In this example, 12 crystals that contain arsenic are compared. Their formation energy, minimum direct gap and effective electron mass were calculated with PBEsol, using ABINIT. The mean atomic mass is not calculated in the same way as the other columns. It is obtained from the formula alone.

```
crystal	formation energy (eV/atom)	minimum direct gap (eV)	mean atomic mass (u)	electron mass (mₑ)
ScAsO4 (I-4)	-2.200	4.80	30.6	1.03
AlAs (zinc blende)	-0.439	1.90	51.0	0.31
KAsS2 (R-3m)	-0.597	1.71	44.5	0.22
Al3InAs2P2 (P-4m2)	-0.418	1.22	50.9	0.35
Al2InAsP2 (P3m1)	-0.385	1.06	50.9	0.34
Al3InSb2As2 (P-4m2)	-0.199	0.83	73.6	0.08
AlGa2As3 (P6_3mc)	-0.347	0.70	65.2	0.05
Al2InSbAs2 (I-4m2)	-0.230	0.63	73.4	0.07
AlIn2AsP2 (P3m1)	-0.271	0.63	65.6	0.06
AlGaInAs3 (Cm)	-0.307	0.50	72.7	0.04
B5SbAs2P2 (Imm2)	-0.047	0.34	38.8	0.34
Al2InSb2As (I-4m2)	-0.162	0.34	81.2	0.04
```

For the 9 crystals that contain aluminium, the effective electron mass averages 0.15 mₑ. The remaining crystals average 0.53 mₑ. As a rule, crystals with a larger effective electron mass are seen to have a lower mean atomic mass, although there are exceptions. Not all crystals follow the trend, as Al3InSb2As2 and AlGa2As3 show. The effective electron mass is larger for Al3InSb2As2 (0.08 mₑ versus 0.05 mₑ), but the mean atomic mass of Al3InSb2As2, 73.6 u, is higher than that of AlGa2As3, 65.2 u.